Computed elastic constant C33, elastic constant C12, maximum zone-centre phonon frequency without LO shift and formation energy across crystals of four elements

For 12 crystals of four elements, the elastic constant C33, elastic constant C12, maximum zone-centre phonon frequency without LO shift and formation energy were calculated with MACE-MPA-0 using MACE, and the results are collected in the following table.

| crystal | structure | C33 (GPa) | C12 (GPa) | max. phonon at Γ, no LO shift (cm⁻¹) | formation energy (eV/atom) |
|---|---|---|---|---|---|
| K2La2Si3O10 | I4/mmm | 151 | 102.9 | 990.76 | -2.83 |
| TaSi2SbO8 | I-4m2 | 418 | 92.7 | 961.97 | -2.51 |
| SrTiAl2O6 | P-3m1 | 306 | 108.1 | 894.22 | -2.92 |
| LiTa2AgO6 | R3 | 197 | 61.1 | 889.22 | -2.50 |
| Cr6IrRuN2 | P4/mmm | 432 | 150.4 | 592.01 | -0.26 |
| HfW2MoN4 | P-3m1 | 705 | 257.7 | 576.89 | -0.50 |
| LaCeTeO2 | I4mm | 105 | 30.6 | 378.03 | -3.03 |
| NdTiSO2 | P4/mmm | 219 | 151.8 | 367.47 | -2.55 |
| AlGa4InAs6 | P3m1 | 131 | 48.3 | 335.30 | -0.34 |
| AlCoRuGe | P4mm | 368 | 157.0 | 330.76 | -0.41 |
| Zn4Te2SeS | R3m | 95 | 32.9 | 279.99 | -0.58 |
| Ga2Fe3Co3Ir2 | P4mm | 257 | 163.1 | 254.00 | -0.15 |

HfW2MoN4 has the highest elastic constant C33 in the table, 705 GPa, and Zn4Te2SeS the lowest elastic constant C33, 95 GPa. On the whole, a higher elastic constant C12 goes with a higher elastic constant C33 in this table. An exception to the tendency is found in NdTiSO2 and TaSi2SbO8, where the elastic constant C12 is higher for NdTiSO2 (151.8 GPa versus 92.7 GPa) while the elastic constant C33 of NdTiSO2 is lower (219 GPa versus 418 GPa).

Some of these crystals exist only on paper, and calculations like these do not show which of them can be made.